Young's modulus, bulk modulus and c-axis lattice thermal conductivity at 300 K of crystals of space group I4/mmm

The data cover 10 crystals of space group I4/mmm. For each one the table gives the Young's modulus, bulk modulus and c-axis lattice thermal conductivity at 300 K. We calculated them with PBEsol, using Quantum ESPRESSO.

\begin{tabular}{lrrr}
\hline
crystal & Young's modulus (GPa) & bulk modulus (GPa) & c-axis lattice thermal conductivity at 300 K (W/(m K)) \\
\hline
Al2GaN3 & 474 & 254.3 & 19.10 \\
Sc2InN3 & 326 & 201.0 & 10.79 \\
Sr2TiO4 & 202 & 138.6 & 4.57 \\
Ca2ZnN2 & 122 & 88.3 & 14.42 \\
Sr2HgN2 & 98 & 69.5 & 9.19 \\
MgC2 & 91 & 74.1 & 37.72 \\
K2MgF4 & 70 & 50.7 & 1.95 \\
Ba2ZnN2 & 66 & 59.9 & 3.14 \\
Na2HgO2 & 61 & 47.1 & 6.81 \\
Rb2HgO2 & 33 & 28.0 & 2.68 \\
\hline
\end{tabular}

As a rule of thumb, a higher c-axis lattice thermal conductivity at 300 K comes with a higher bulk modulus in this table. Some crystals do not follow it. Compare MgC2 and Sc2InN3. MgC2 has the higher c-axis lattice thermal conductivity at 300 K, 37.72 W/(m K) against 10.79 W/(m K). But its bulk modulus is lower, 74.1 GPa against 201.0 GPa. Among these crystals, the c-axis lattice thermal conductivity at 300 K of MgC2 is highest, at 37.72 W/(m K). The c-axis lattice thermal conductivity at 300 K of K2MgF4 is lowest, at 1.95 W/(m K).